The following table gives basal-plane thermal expansion coefficient at 300 K and Grüneisen parameter for 9 crystals that contain phosphorus. The values were obtained with PET-OMAD-S, as implemented in UPET. Not all of these crystals are necessarily accessible in practice. The calculations do not address this, and some structures are purely hypothetical.

| crystal | basal-plane thermal expansion coefficient at 300 K (×10⁻⁶/K) | Grüneisen parameter at 300 K |
|---|---|---|
| AlGaSbP (P3m1) | 10.33 | 0.576 |
| GaInAsP (R3m) | 5.88 | 0.638 |
| B2PN (P-4m2) | 5.41 | 0.826 |
| YPO4 (I4_1/amd) | 4.24 | 0.825 |
| Al3SbP2 (P3m1) | 3.92 | 0.439 |
| B3PN2 (I-4m2) | 6.13 | 0.950 |
| Y2AsPO8 (I-4m2) | 4.78 | 0.795 |
| GaB2P3 (P3m1) | 4.57 | 0.598 |
| In2SbP (P3m1) | 5.41 | 0.649 |

A plot of the Grüneisen parameter against the basal-plane thermal expansion coefficient at 300 K would show no clear trend for this set.